### Volume per atom, elastic constant C33 and elastic constant C12 of crystals of space group R3m from calculation

Calculations with PET-OMat-S in UPET provided the volume per atom, elastic constant C33 and elastic constant C12 of the 18 crystals of space group R3m listed here.

```
crystal,volume per atom (Å³),C33 (GPa),C12 (GPa)
GaAg3Pd3Sb,17.335,163.20,110
KYBr2Cl2,31.512,26.44,35
TiNbPC,13.369,321.53,106
GeTe,28.339,29.77,20
Al4InAs2P3,22.959,141.65,44
CrInFeO4,12.557,218.62,164
ZnCuTeS,22.548,94.47,56
MgMnAs2,24.036,44.31,66
Mn2CoAuSb2,19.230,150.90,73
CoNiSi2Ge2,14.146,185.96,112
MgPtAs2,24.483,56.09,88
Ti3Cu7Mo3,13.721,229.12,163
Si7Ge2C,18.914,201.71,50
Ga7As3P4,22.084,143.76,38
MgMnTe2,33.325,56.83,30
NaLiTa3MnO8,12.521,141.70,219
Si3Ge3PbC,20.619,117.75,61
NbSn2B,19.424,72.85,61
```

As a tendency, the volume per atom is smaller for the crystals with a higher elastic constant C33. Si7Ge2C and NaLiTa3MnO8 run against this tendency. The elastic constant C33 is 201.71 GPa for Si7Ge2C and 141.70 GPa for NaLiTa3MnO8, but the volume per atom of Si7Ge2C, 18.914 Å³, is larger than that of NaLiTa3MnO8, 12.521 Å³. Among these crystals, the volume per atom is largest for MgMnTe2, at 33.325 Å³, and smallest for NaLiTa3MnO8, at 12.521 Å³.

Not all of these crystals are necessarily accessible in practice. The calculations do not address this, and some structures are purely hypothetical.